### Computed mean nearest-neighbour distance and work function for single layers

Calculated with WC in GPAW, the mean nearest-neighbour distance and work function of 10 single layers are collected in the table below.

| crystal | mean nearest-neighbour distance (Å) | work function (eV) |
|---|---|---|
| TiWSe4 | 2.53 | 5.50 |
| TaSnSeS3 | 2.51 | 5.39 |
| TaSnS4 | 2.48 | 5.50 |
| NiO | 1.89 | 4.94 |
| TiWTe2Se2 | 2.58 | 4.96 |
| Ta2Sn2Se5S3 | 2.55 | 5.25 |
| WSnSe4 | 2.57 | 5.23 |
| HfSiTe | 2.75 | 4.67 |
| TaSe2 | 2.59 | 5.43 |
| HfSnSe4 | 2.68 | 5.81 |

The mean nearest-neighbour distance ranges from 1.89 Å for NiO to 2.75 Å for HfSiTe. The work function gives no clear indication of the mean nearest-neighbour distance here. NiO and TiWTe2Se2 have nearly the same work function (4.94 eV and 4.96 eV) but clearly different mean nearest-neighbour distances: 1.89 Å and 2.58 Å.